For each of 14 films with (100) faces, the table gives ionisation energy, minimum direct gap and electron affinity. The values come from calculations with HSE06@PBE, carried out in GPAW 26.7.0. Lattice parameters and atomic positions come from an earlier relaxation with LDA.

| crystal | crystal structure | film | ionisation energy (eV) | minimum direct gap (eV) | electron affinity (eV) |
|---|---|---|---|---|---|
| RbGaF4(100) | I-4m2 | 14.8 Å | 10.33 | 7.288 | 3.196 |
| MgZnF4(100) | Cmmm | 9.7 Å | 10.64 | 7.078 | 3.762 |
| Al2O3(100) | C2/m | 22.7 Å | 8.06 | 6.551 | 1.804 |
| PbClF(100) | P4/nmm | 4.0 Å | 7.63 | 4.960 | 2.789 |
| ZrO2(100) | P4_2/nmc | 5.3 Å | 5.70 | 4.317 | 1.387 |
| Ga2O3(100) | – | 12 Å, Ga at the surface | 8.32 | 4.194 | 4.129 |
| ZnHgF4(100) | – | 10 Å, F at the surface | 9.24 | 3.748 | 5.797 |
| B3PN2(100) | Imm2 | 6.9 Å | 6.46 | 2.772 | 3.881 |
| Cd2SeS(100) | Pmn2_1 | 8.3 Å | 6.52 | 2.632 | 3.889 |
| In3AsP2(100) | Imm2 | 4.2 Å | 5.64 | 2.327 | 3.375 |
| YBiTeO2(100) | I4mm | 7.8 Å | 4.30 | 1.955 | 2.341 |
| Ga2InAs3(100) | Imm2 | 8.1 Å | 5.26 | 1.764 | 3.635 |
| Ga3AsP2(100) | I-4m2 | 5.8 Å | 5.57 | 1.389 | 4.776 |
| B3SbAs2(100) | Imm2 | 6.9 Å | 5.47 | 1.375 | 4.297 |

Crystals with a larger minimum direct gap tend to have a higher ionisation energy. An exception is PbClF(100): its minimum direct gap is larger than that of ZnHgF4(100) (4.960 eV against 3.748 eV), but its ionisation energy is lower (7.63 eV against 9.24 eV). Of all entries, RbGaF4(100) has the largest minimum direct gap, 7.288 eV, and B3SbAs2(100) the smallest minimum direct gap, 1.375 eV.